This log entry collects the band gap and lattice parameter c of 9 crystals of space group Pmmm that contain oxygen, calculated at the PW91 level in SIESTA.

```
crystal,band gap (eV),c (Å)
BaSrZrHfO6,3.315,5.9194
Si3GeO8,3.160,6.1033
Ti3GeO8,1.202,6.5420
Hf3GeO8,1.164,6.8153
Ta3WO8,0.000,7.0539
Nb3WO8,0.000,7.0505
Ti2VWO8,0.000,6.7104
V3WO8,0.000,6.6507
GeSn3O8,0.000,6.8042
```

Range of lattice parameter c: from 5.9194 Å for BaSrZrHfO6 up to 7.0539 Å for Ta3WO8. Sorting by band gap roughly reverses the order by lattice parameter c, with a larger band gap usually meaning a smaller lattice parameter c.

Not every pair follows the tendency. The band gap of Hf3GeO8 is larger than that of V3WO8 (1.164 eV versus 0.000 eV), while its lattice parameter c of 6.8153 Å is larger than the 6.6507 Å of V3WO8. Down one group of the periodic table: V3WO8 6.6507 Å, Nb3WO8 7.0505 Å, Ta3WO8 7.0539 Å. The lattice parameter c goes up with each step.